## Results for crystals of space group P6_3/mmc: c-axis lattice thermal conductivity at 300 K, density and volume per atom

For 12 crystals of space group P6_3/mmc, I calculated the c-axis lattice thermal conductivity at 300 K, density and volume per atom with PET-OMat-S+D3(BJ), using UPET 0.3.1. The values are collected below. For clarity, the mean atomic mass is derived from the formula and is not a calculated result.

| crystal | c-axis lattice thermal conductivity at 300 K (W/(m K)) | density (g/cm³) | volume per atom (Å³) | mean atomic mass (u) |
|---|---|---|---|---|
| NaBeAs | 3.2 | 3.302 | 17.9 | 35.64 |
| NaBeP | 6.5 | 2.146 | 16.2 | 20.99 |
| MoSe2 | 3.0 | 7.105 | 19.8 | 84.63 |
| NaNbS2 | 6.4 | 4.294 | 17.4 | 45.00 |
| CoAgO2 | 40.8 | 7.585 | 10.9 | 49.70 |
| NaBeBi | 1.3 | 5.681 | 23.5 | 80.33 |
| WS2 | 3.1 | 7.784 | 17.6 | 82.65 |
| AlAgO2 | 37.5 | 6.266 | 11.1 | 41.71 |
| MoN2 | 149.5 | 7.300 | 9.4 | 41.32 |
| WSe2 | 2.6 | 9.461 | 20.0 | 113.93 |
| MoS2 | 2.9 | 5.068 | 17.5 | 53.36 |
| InAgO2 | 15.3 | 7.053 | 15.0 | 63.67 |

- There is a general tendency for the density to be higher in crystals whose mean atomic mass is higher, with some departures.
- This does not hold for NaBeBi and MoN2. Although the mean atomic mass of NaBeBi is higher (80.33 u compared with 41.32 u), its density is lower (5.681 g/cm³ compared with 7.300 g/cm³).
- Since density is the mean atomic mass divided by the volume per atom, NaBeBi can be less dense than MoN2 while having heavier atoms. This is the case here because each atom of NaBeBi occupies more volume, 23.5 Å³ compared with 9.4 Å³.
- MoSe2 and CoAgO2 form a further exception: MoSe2 has the higher mean atomic mass (84.63 u against 49.70 u), yet its density of 7.105 g/cm³ is lower than the 7.585 g/cm³ of CoAgO2.
- The comparison is explained by the volumes per atom. Those of MoSe2 and CoAgO2 are 19.8 Å³ and 10.9 Å³, respectively, so the greater room taken by the atoms of MoSe2 gives it the lower density even though they are heavier, density being mass per atom over volume per atom.
- The 4 crystals that contain sodium have a mean density of 3.856 g/cm³, against 7.203 g/cm³ for the others.
- The highest density in the table belongs to WSe2 (9.461 g/cm³), and the lowest to NaBeP (2.146 g/cm³).